Listed here are 13 crystals of space group Pmmm together with their mean nearest-neighbour distance and Debye temperature, each obtained from a PET-OMat-S calculation in UPET.

```
crystal       mean nearest-neighbour distance (Å)  elastic Debye temperature (K)
FeCo2Ni                                      2.49                          427.0
AlCo2Pt                                      2.50                          366.8
TiAlCoNi                                     2.52                          435.9
Ni2CuIr                                      2.56                          380.1
FeCoNiPt                                     2.57                          399.8
TiAlCoAg                                     2.61                          355.4
GaNi2Cu2Ag3                                  2.61                          282.9
NiCuIrMo                                     2.62                          336.4
HfNbSi2                                      2.66                          350.8
CoPdPtRu                                     2.68                          366.4
TiTaCu2                                      2.70                          271.9
Nb2CoNi                                      2.70                          293.1
Cs2SnPbI3Cl3                                 3.17                          128.8
```

As a rule, though with some exceptions, the crystals with the larger mean nearest-neighbour distances have the lower Debye temperatures. CoPdPtRu goes against this trend. Its mean nearest-neighbour distance is larger than that of GaNi2Cu2Ag3, 2.68 Å against 2.61 Å. Yet its Debye temperature is higher, 366.4 K against 282.9 K. Of all entries, FeCo2Ni has the smallest mean nearest-neighbour distance at 2.49 Å, and Cs2SnPbI3Cl3 the largest at 3.17 Å.